Below are elastic constant C11, shear modulus and mean nearest-neighbour distance of 17 crystals that contain tin. All values were calculated with CHGNet 0.3.0 in the chgnet package.

```
crystal,structure,C11 (GPa),shear modulus (GPa),mean nearest-neighbour distance (Å)
CaSnO3,cubic perovskite,328,70.5,2.202
KScSn2O6,P4/mmm,313,33.8,2.175
MgSnO3,cubic perovskite,311,51.5,2.181
Sr3HfSn2O9,P4/mmm,286,72.1,2.227
SrSnO3,cubic perovskite,280,68.9,2.228
Sr2NbSnO6,P4/mmm,277,58.1,2.217
SnPbO3,cubic perovskite,229,55.5,2.234
BaSnSO2,P4/mmm,215,36.8,2.394
Sr2MnSnO6,P4/mmm,214,63.3,2.119
BaSnO3,cubic perovskite,210,53.8,2.267
SnSO,P2_13,151,35.5,2.326
Fe3Sn,Cu3Au type,132,30.0,2.701
Li2SnO2,P-3m1,118,36.2,2.099
PtSn2,fluorite,110,3.3,2.822
ZnSnPF,P4/mmm,92,19.8,2.365
CsSnF3,cubic perovskite,59,11.1,2.580
Mg2Sn,antifluorite,44,4.1,2.950
```

The highest elastic constant C11 belongs to CaSnO3 (328 GPa), the lowest to Mg2Sn (44 GPa). Crystals with a higher shear modulus mostly have a higher elastic constant C11 as well. Compare Sr2MnSnO6 and KScSn2O6: the shear modulus is higher for Sr2MnSnO6 (63.3 GPa, against 33.8 GPa), but the elastic constant C11 is lower (214 GPa, against 313 GPa). MgSnO3 311 GPa, CaSnO3 328 GPa, SrSnO3 280 GPa, BaSnO3 210 GPa: only one element changes, down the group, and the elastic constant C11 does not move in one direction.